This brief records the mean nearest-neighbour distance, minimum direct gap and Debye temperature calculated for 10 crystals of three elements. All values came from PBEsol calculations run in GPAW.

\begin{tabular}{lrrr}
\hline
crystal & mean nearest-neighbour distance (Å) & minimum direct gap (eV) & elastic Debye temperature (K) \\
\hline
ScIn3O6 (R3) & 2.101 & 2.2 & 463.70 \\
PbTiO3 (cubic perovskite) & 2.125 & 1.6 & 497.67 \\
ZnBeS2 (P6\_3mc) & 2.160 & 3.1 & 466.05 \\
Y2PF3 (Cmmm) & 2.249 & 0.9 & 325.98 \\
TiAg4S4 (I-42m) & 2.400 & 1.7 & 181.69 \\
Al2SbAs (Pmn2\_1) & 2.509 & 0.8 & 323.62 \\
Li6BiAs (P4/mmm) & 2.742 & 0.7 & 335.17 \\
Ca3PCl3 (Pm-3m) & 2.812 & 1.7 & 388.87 \\
K4HgAs2 (R-3m) & 2.973 & 0.8 & 157.19 \\
KTlBr2 (P-3m1) & 3.274 & 3.0 & 123.69 \\
\hline
\end{tabular}

The Debye temperature was highest for PbTiO3, with 497.67 K, and lowest for KTlBr2, with 123.69 K. In general, the mean nearest-neighbour distance was smaller where the Debye temperature was higher. Ca3PCl3 (Debye temperature 388.87 K, mean nearest-neighbour distance 2.812 Å) and TiAg4S4 (Debye temperature 181.69 K, mean nearest-neighbour distance 2.400 Å) did not fit: the crystal with the higher Debye temperature had the larger mean nearest-neighbour distance.